# Calculated formation energy and density of states near the Fermi level of crystals that contain sulfur

This section turns to 20 crystals that contain sulfur, whose formation energy and density of states near the Fermi level were computed with PBEsol as implemented in CP2K and are listed in the table that follows.

| crystal | formation energy (eV/atom) | DOS within 0.2 eV of the Fermi level (states/eV per atom) |
|---|---|---|
| WS (WC type) | −0.0175 | 0.82 |
| TaSbS5 (I4mm) | −0.1694 | 0.43 |
| PdSnTe2S2 (P2/m) | −0.2383 | 0.29 |
| Pt3PbS4 (Pmmm) | −0.3222 | 0.42 |
| Ni3PbS4 (Pmmm) | −0.3271 | 0.53 |
| Ge3SnS4 (Pmmm) | −0.3717 | 0.02 |
| Pt2Se3S (Cm) | −0.4019 | 0.19 |
| AlSi2S6 (C222) | −0.4061 | 0.64 |
| CoNiGeS4 (Cm) | −0.4293 | 0.47 |
| Cs4Si3S3 (Fmm2) | −0.5357 | 0.25 |
| YPb2PS6 (Fm-3m) | −0.5475 | 0.42 |
| TaNbS5 (Pm) | −0.7074 | 0.55 |
| Ta2S5 (Cmmm) | −0.7188 | 0.53 |
| HfSnS4 (Cmmm) | −0.8780 | 0.10 |
| NbCr2AlS6 (R3) | −0.9282 | 0.38 |
| Nb4BCS2 (P-3m1) | −0.9625 | 0.41 |
| Sr2VSnS6 (P-3m1) | −1.0470 | 0.35 |
| TiS2 (rutile) | −1.2957 | 0.15 |
| CaTi2S4 (C2/m) | −1.7085 | 0.58 |
| Y4PS3 (Pm-3m) | −2.1114 | 0.34 |

No clear relation between the formation energy and the density of states near the Fermi level emerges from these results. Taken as a group, the 4 crystals that contain tin show a mean density of states near the Fermi level of 0.19 states/eV per atom, compared with 0.44 states/eV per atom for the others. Although the formation energy of Pt2Se3S (−0.4019 eV/atom) is almost identical to that of AlSi2S6 (−0.4061 eV/atom), the two differ markedly in density of states near the Fermi level, with 0.19 states/eV per atom against 0.64 states/eV per atom. Of all the crystals listed, WS shows the highest density of states near the Fermi level (0.82 states/eV per atom), while the lowest density of states near the Fermi level belongs to Ge3SnS4 (0.02 states/eV per atom).